The table below lists the density of states near the Fermi level and work function of 12 films with (110) faces, all calculated at the PW91 level with GPAW. Structural relaxation had been carried out in advance with PBEsol.

| crystal | crystal structure | film | DOS within 0.2 eV of the Fermi level (states/eV per atom) | work function (eV) |
|---|---|---|---|---|
| ZrC(110) | rock salt | 6.6 Å | 0.23 | 3.0 |
| Ti(110) | fcc | 7.2 Å | 1.63 | 3.3 |
| Li3Zn2Ag5(110) | – | 11 Å, Zn at the surface | 0.35 | 4.3 |
| Al(110) | – | 7 Å, Al at the surface | 0.39 | 4.0 |
| NiPtSiGe(110) | Pmc2_1 | 9.1 Å | 0.37 | 4.8 |
| TaVC2(110) | P4/mmm | 10.8 Å | 0.53 | 3.9 |
| Li2MgTl(110) | Heusler | 4.7 Å | 0.47 | 3.3 |
| TiRuO4(110) | I4_1md | 6.9 Å | 0.76 | 6.5 |
| In3Ag2(110) | – | 13 Å, Ag at the surface | 0.37 | 4.2 |
| In(110) | – | 13 Å, In at the surface | 0.56 | 3.8 |
| Al4Cu(110) | Immm | 9.0 Å | 0.39 | 4.0 |
| ZnCu2Hg(110) | Pmmm | 8.6 Å | 0.33 | 4.5 |

Knowing the density of states near the Fermi level of a crystal in this set would tell one little about its work function.